## Density, minimum direct gap and volume per atom of crystals that contain oxygen

The table lists the density, minimum direct gap and volume per atom of 7 crystals that contain oxygen. The values were calculated with r2SCAN in the unnamed code. The column for mean atomic mass is taken from the formula of each crystal. It is not a calculated result.

| crystal | structure | density (g/cm³) | minimum direct gap (eV) | mean atomic mass (u) | volume per atom (Å³) |
|---|---|---|---|---|---|
| LuNbO4 | C2/m | 6.21 | 4.0 | 55.3 | 14.783 |
| Lu2O3 | R-3c | 9.72 | 4.6 | 79.6 | 13.594 |
| Cd2P2O7 | C2/m | 4.82 | 4.3 | 36.3 | 12.480 |
| Sr3Al2O6 | I4/mmm | 4.83 | 2.8 | 37.5 | 12.893 |
| MgNiO3 | R-3 | 4.69 | 1.7 | 26.2 | 9.285 |
| Sr2ScNbO6 | Fm-3m | 5.13 | 3.3 | 40.9 | 13.254 |
| Sr2TiPbO6 | I4/m | 6.60 | 2.2 | 52.6 | 13.249 |

Crystals with a higher density mostly have a higher mean atomic mass as well. Sr2TiPbO6 and LuNbO4 are an exception. Sr2TiPbO6 has the higher density (6.60 g/cm³ against 6.21 g/cm³). Yet its mean atomic mass is lower, at 52.6 u against 55.3 u. The density of LuNbO4 is below that of Sr2TiPbO6, even though LuNbO4 has the heavier atoms. This follows from the volume per atom. For LuNbO4 it is 14.783 Å³, and for Sr2TiPbO6 it is 13.249 Å³. The larger volume more than makes up for the higher mass. The lowest density is found for MgNiO3, with 4.69 g/cm³. The highest is found for Lu2O3, with 9.72 g/cm³.